### Crystals of space group P2/m that contain tin: calculated mean nearest-neighbour distance and lattice parameter b

Here are the mean nearest-neighbour distance and lattice parameter b I calculated for 11 crystals of space group P2/m that contain tin, using SevenNet-l3i5 as implemented in SevenNet. The mean atomic mass in the table is not a result of the calculations but follows directly from the formula.

| crystal | mean nearest-neighbour distance (Å) | b (Å) | mean atomic mass (u) |
|---|---|---|---|
| Pd5PtSn8 | 2.74 | 4.32 | 120 |
| Si3Sn | 2.44 | 4.05 | 51 |
| HfCd4SnO8 | 2.16 | 3.24 | 62 |
| HfSn3O8 | 2.09 | 3.24 | 55 |
| LiSn | 3.02 | 3.24 | 63 |
| Zr2GeSnO8 | 2.03 | 3.19 | 42 |
| GeSn3O8 | 2.01 | 3.17 | 46 |
| Cd4SiSnO8 | 2.06 | 3.11 | 52 |
| AlGaSnO5 | 1.91 | 3.10 | 37 |
| HfCu4SnO8 | 1.95 | 3.08 | 49 |
| Si3SnO8 | 1.83 | 2.82 | 28 |

Pd5PtSn8 comes out with the largest lattice parameter b in the table (4.32 Å), and Si3SnO8 with the smallest lattice parameter b (2.82 Å). The lattice parameter b and the mean nearest-neighbour distance broadly go together here, so that a larger lattice parameter b usually comes with a larger mean nearest-neighbour distance. Not every pair fits, though. Si3Sn has a lattice parameter b of 4.05 Å and LiSn one of 3.24 Å, so Si3Sn is the one with the larger lattice parameter b, and still its mean nearest-neighbour distance of 2.44 Å is smaller than the 3.02 Å of LiSn.